All 11 germanium vacancies in crystals that contain germanium in the table were run through the unnamed plane-wave code with PBEsol to obtain their outward shift of the neighbours and maximum shift of a host atom.

```
crystal,crystal structure,defect,mean outward shift of neighbours (Å),max. shift of a host atom (Å)
Cu3Ge,P6_3/mmc,"Ge vacancy, cell of 23 atoms",-0.03,0.073
GeO2,P4_2/mnm,"Ge vacancy, cell of 47 atoms",0.08,0.110
PdPtSiGe,Pmc2_1,"Ge vacancy, cell of 31 atoms",-0.05,0.118
Ti5Ge3O,P6_3/mcm,"Ge vacancy, cell of 35 atoms",-0.03,0.118
Ni7PdSi4Ge4,Pm,"Ge vacancy (next to 6 Ni and 2 Si), cell of 31 atoms",-0.01,0.121
Ti6SiGe2,P-62m,"Ge vacancy, cell of 53 atoms",-0.05,0.291
SiGe13,R3m,"Ge vacancy (site 4 of 13), cell of 41 atoms",-0.40,0.459
Ge15Sn,P3m1,"Ge vacancy (site 1 of 15), cell of 47 atoms",-0.47,0.488
Si4Ge3C,P-42m,"Ge vacancy (site 2 of 2), −3% biaxial strain in the (001) plane, cell of 31 atoms",-0.55,0.609
Si3Ge,P3m1,"Ge vacancy (site 3 of 4), cell of 47 atoms",-0.58,1.870
GeSe2,Fdd2,"Ge vacancy (site 2 of 2), cell of 35 atoms",-0.04,1.929
```

Set side by side, outward shift of the neighbours and maximum shift of a host atom mostly run against each other, a larger outward shift of the neighbours going with a smaller maximum shift of a host atom. Compared with the Ge vacancy in SiGe13, the Ge vacancy in GeSe2 has a larger outward shift of the neighbours, −0.04 Å against −0.40 Å, and nevertheless a larger maximum shift of a host atom, 1.929 Å against 0.459 Å.